Computed bulk modulus and elastic constant C33 of crystals that contain chromium

We calculated bulk modulus and elastic constant C33 for 17 crystals that contain chromium. The method was PET-OMat-S. The program was UPET. The results are listed below. The mean atomic mass is derived from the formula, not from the calculations.

| crystal | bulk modulus (GPa) | mean atomic mass (u) | C33 (GPa) |
|---|---|---|---|
| Li2CrF6 (P4_2/mnm) | 50.1 | 19.98 | 98 |
| ZnCr4Ga (P4/nmm) | 77.5 | 57.18 | 149 |
| Cr4Sn2CN (P-3m1) | 114.3 | 58.93 | 194 |
| Li2Cr3SeO8 (R-3m) | 117.0 | 26.92 | 260 |
| CrPd4 (I4/m) | 130.8 | 95.54 | 164 |
| CrIr3Si4 (R3) | 132.5 | 92.62 | 253 |
| MnCrIr6Si8 (R3) | 136.2 | 92.81 | 259 |
| YCr2BiO6 (R3) | 147.7 | 49.79 | 179 |
| Mg2CrB6 (P6/mmm) | 173.5 | 18.39 | 306 |
| CrFeO3 (R32) | 193.2 | 31.17 | 289 |
| CrCoO3 (R3c) | 194.3 | 31.79 | 302 |
| Hf2CrMoN4 (P4mm) | 240.0 | 70.12 | 474 |
| Zr2Nb2CrC5 (R-3m) | 245.3 | 48.03 | 426 |
| TiTaCrN3 (P3m1) | 255.1 | 53.81 | 333 |
| Zr3CrMo4N8 (P3m1) | 263.3 | 51.35 | 551 |
| CrMoN2 (P-3m1) | 269.2 | 43.99 | 653 |
| TaCrMo4N6 (P3m1) | 316.5 | 58.40 | 700 |

The bulk modulus ranges from 50.1 GPa for Li2CrF6 to 316.5 GPa for TaCrMo4N6. A higher elastic constant C33 tends to go with a higher bulk modulus. Li2Cr3SeO8 and YCr2BiO6 are one exception to this. The elastic constant C33 of Li2Cr3SeO8 is higher (260 GPa against 179 GPa). Its bulk modulus is lower (117.0 GPa against 147.7 GPa). Cr4Sn2CN and CrPd4 likewise break the pattern. The elastic constant C33 is higher for Cr4Sn2CN (194 GPa) than for CrPd4 (164 GPa). The bulk modulus of Cr4Sn2CN (114.3 GPa) is still lower than that of CrPd4 (130.8 GPa). The mean bulk modulus is 272.2 GPa for the 4 crystals that contain molybdenum. For the remaining crystals it is 151.3 GPa.